PBEsol calculations in the unnamed code gave the density, formation energy and net spin moment per atom listed here for 9 crystals that contain iron.

```
crystal      structure  density (g/cm³)  formation energy (eV/atom)  net moment per atom (μB)
Fe3Co3Ni2Pd       P31m             9.34                       0.065                       1.6
FeCo2Si        Heusler             7.85                      -0.394                       1.3
Fe2CoSi          F-43m             7.79                      -0.420                       1.2
MnFeNi6           Cmmm             8.96                      -0.089                       1.2
MnFe2O4          F-43m             5.37                      -1.272                       1.1
FeNi7             C2/m             9.24                      -0.032                       0.9
FePdPb4           I422            12.31                       0.069                       0.4
FeCu3S4          P-43m             4.29                      -0.313                       0.4
AlFe2Sn           R-3m             8.20                      -0.067                       0.1
```

Where the density was higher, the formation energy was mostly higher too. The comparison of Fe2CoSi with FeCu3S4 ran the other way. With 7.79 g/cm³ against 4.29 g/cm³, Fe2CoSi had the higher density, yet its formation energy of -0.420 eV/atom was lower than the -0.313 eV/atom of FeCu3S4. Of the crystals listed, FePdPb4 had the highest formation energy, 0.069 eV/atom, and MnFe2O4 the lowest formation energy, -1.272 eV/atom. Averaged over the 3 crystals that contain nickel, the formation energy was -0.019 eV/atom. For the rest it was -0.400 eV/atom.